Calculated defect formation energy and maximum shift of a host atom of point defects in crystals that contain chlorine

The table lists the defect formation energy and maximum shift of a host atom of 12 point defects in crystals that contain chlorine, calculated with SevenNet-l3i5 in SevenNet.

```
crystal      crystal structure                                                                      defect  defect formation energy (eV)  max. shift of a host atom (Å)
CsCl                 CsCl type                                            F interstitial, cell of 33 atoms                         -1.14                          0.791
K2NaCl3                  P-3m1  K interstitial, −1.2% biaxial strain in the (0001) plane, cell of 25 atoms                         -0.56                          2.671
YH2Cl                   P6/mmm                                            Y interstitial, cell of 33 atoms                         -0.35                          0.527
CsK3Cl4                  Pm-3m                                          K-on-Cs antisite, cell of 32 atoms                         -0.29                          0.146
LaBi2ClO4               P4/mmm                                            O interstitial, cell of 33 atoms                          1.22                          0.255
TlCl                 rock salt                                                Cl vacancy, cell of 31 atoms                          2.23                          0.121
LiCl                      Immm  Cl interstitial, +1.6% biaxial strain in the (110) plane, cell of 33 atoms                          2.36                          1.237
Na3I2Cl                  P-3m1                         Na vacancy (next to 3 Cl and 3 I), cell of 23 atoms                          2.54                          0.207
Cs2Tl2Cl3F3                R3m                                  Tl vacancy (site 2 of 2), cell of 29 atoms                          2.75                          0.840
CsMgCl3               P6_3/mmc                                                Cs vacancy, cell of 29 atoms                          3.96                          0.066
CaClF                 P6_3/mmc                                                 F vacancy, cell of 23 atoms                          5.69                          0.186
AlCl3                     R-3c                                           Al interstitial, cell of 33 atoms                          7.49                          1.143
```

Maximum shift of a host atom varies independently of defect formation energy across the listed crystals, as far as the table shows. The defect formation energy of the Al interstitial in AlCl3, 7.49 eV, is the maximum of the set. The minimum, -1.14 eV, belongs to the F interstitial in CsCl.

Only neutral defects are considered. Atoms added or removed are taken from or returned to the pure elements.